This brief collects calculated values of transverse speed of sound and lattice parameter a for 11 crystals of the Cu3Au type. All calculations were done with r2SCAN in VASP.

```
crystal  transverse speed of sound (km/s)   a (Å)
CeSn3                                 2.1  4.6934
Cd3Mo                                 2.4  4.2157
MgGa3                                 1.6  4.1465
InCu3                                 2.1  3.8133
LaSn3                                 2.0  4.7931
MnPt3                                 2.3  3.9112
Au3Pt                                 1.0  4.0785
Ni3Sn                                 3.0  3.6892
ThSn3                                 1.8  4.7443
MnNi3                                 3.4  3.5513
Mn3Fe                                 4.1  3.4551
```

Of all entries, Mn3Fe shows the smallest lattice parameter a, 3.4551 Å, while LaSn3 shows the largest, 4.7931 Å. On the whole, the lattice parameter a and the transverse speed of sound move in opposite directions: a larger lattice parameter a mostly goes with a lower transverse speed of sound. One exception is CeSn3. Its lattice parameter a of 4.6934 Å is larger than the 4.0785 Å of Au3Pt, but its transverse speed of sound, 2.1 km/s, is higher than that of Au3Pt, 1.0 km/s. Taking only the 3 crystals that contain manganese, the lattice parameter a averages 3.6392 Å. The remaining crystals average 4.2717 Å.